Maximum atomic spin moment, surface energy and work function for a set of films with (100) faces

This section reports the maximum atomic spin moment, surface energy and work function of 9 films with (100) faces. The values were computed at the PBEsol level using GPAW.

```
crystal,crystal structure,film,max. spin moment of an atom (μB),surface energy (J/m²),work function (eV)
MnFe6(100),C2/m,13.1 Å,2.63,3.1,4.394
Cr2AlB2(100),Cmmm,5.8 Å,1.82,3.7,4.316
CsFe2SiAs(100),I4mm,5.5 Å,2.21,0.9,2.719
CaMnSn(100),P4/nmm,11.1 Å,3.38,1.0,3.495
CeNi2Ge2(100),I4/mmm,8.2 Å,0.66,1.6,3.995
AlCo2Pt(100),I4/mmm,9.1 Å,1.45,2.4,4.778
Fe3Ni2Pt(100),C2/m,3.8 Å,2.93,2.6,4.262
CoNi3(100),I4/mmm,6.9 Å,1.90,2.7,4.970
CeCu2Ge2(100),I4/mmm,8.2 Å,0.82,1.6,4.013
```

The surface energy ranges from 0.9 J/m² for CsFe2SiAs(100) to 3.7 J/m² for Cr2AlB2(100). A higher surface energy usually goes together with a larger work function in this table. Cr2AlB2(100) and AlCo2Pt(100) run against this tendency. Cr2AlB2(100) has the higher surface energy (3.7 J/m² against 2.4 J/m²), yet its work function is smaller (4.316 eV against 4.778 eV).